Using CP2K and the PBEsol method, we computed the band gap and formation energy for 16 crystals of space group Immm that contain oxygen, and the table gathers them in one place. Only the mean atomic mass does not come from the calculations, since it is determined by the formula.

```
crystal,band gap (eV),mean atomic mass (u),formation energy (eV/atom)
Zr2HfO6,3.4,51,-3.5544
Hf3TiO8,2.5,59,-3.5185
Hf3SiO8,2.7,58,-3.3434
Hf3GeO8,2.2,61,-3.1187
Hf3SnO8,2.6,65,-3.1157
HfSi3O8,3.5,33,-2.8274
SrCa2O3,2.8,36,-2.7582
TiSi2SnO8,1.8,29,-2.4260
Ba2PdO3,0.0,72,-2.0194
Y2TaN3O,0.2,60,-1.9471
SrZn2O3,1.2,44,-1.8744
Sc2TaN3O,0.0,47,-1.7170
SrCd2O3,0.0,60,-1.5728
Y2TaP3O,0.0,67,-1.4828
PdPb2O3,0.0,95,-0.8090
TaAl2N3O,0.0,42,-0.6717
```

Along Hf3SiO8 2.7 eV, Hf3GeO8 2.2 eV, Hf3SnO8 2.6 eV, which differ only in one element from the same group, the band gap neither rises nor falls all the way through. As a rule of thumb, the formation energy runs against the band gap here. A crystal whose band gap is larger mostly has a formation energy that is lower. One exception is HfSi3O8. Its band gap of 3.5 eV is larger than the 2.5 eV of Hf3TiO8, but its formation energy, at -2.8274 eV/atom, is higher than that of Hf3TiO8, at -3.5185 eV/atom. On average, the band gap is 2.8 eV for the 6 crystals that contain hafnium and 0.6 eV for the remaining ones. Band gaps calculated with PBEsol are usually smaller than measured ones. One limitation applies throughout: calculations like these do not establish that each crystal can be made, and some are purely hypothetical.